Calculations with revTPSS in VASP gave the Fermi velocities listed here. The table holds 16 crystals that contain arsenic. The structures used here come from an earlier relaxation with PBEsol. Note on the mass column: it is taken from the formula, not from the calculations.

| crystal | mean atomic mass (u) | mean Fermi velocity (×10⁵ m/s) |
|---|---|---|
| NbMoAs2 (Pmm2) | 84.7 | 4.08 |
| InBAsN (Pmm2) | 53.6 | 6.80 |
| GaBAsN (Pmm2) | 42.4 | 5.84 |
| OsPbAsP (P3m1) | 125.8 | 4.73 |
| MgSiAsP (R3m) | 39.6 | 3.42 |
| MgPbAsP (R3m) | 84.4 | 3.07 |
| PdPtSbAs (P3m1) | 124.5 | 6.25 |
| AlBAsN (Pmm2) | 31.7 | 8.43 |
| MgGeAsP (R3m) | 50.7 | 3.24 |
| HoAs (rock salt) | 119.9 | 1.40 |
| AlBiAsP (Pmm2) | 85.5 | 5.67 |
| RuPbAsP (P3m1) | 103.5 | 5.26 |
| MnPbAsP (P3m1) | 92.0 | 3.77 |
| SiPbAs2 (R3m) | 96.3 | 6.86 |
| GaInAsN (P3m1) | 68.4 | 4.59 |
| MnAs (NiAs type) | 64.9 | 3.60 |

AlBAsN has the highest Fermi velocity, at 8.43 ×10⁵ m/s. HoAs has the lowest, at 1.40 ×10⁵ m/s. Fermi velocity does not tell us much about mean atomic mass here. There is no clear pattern.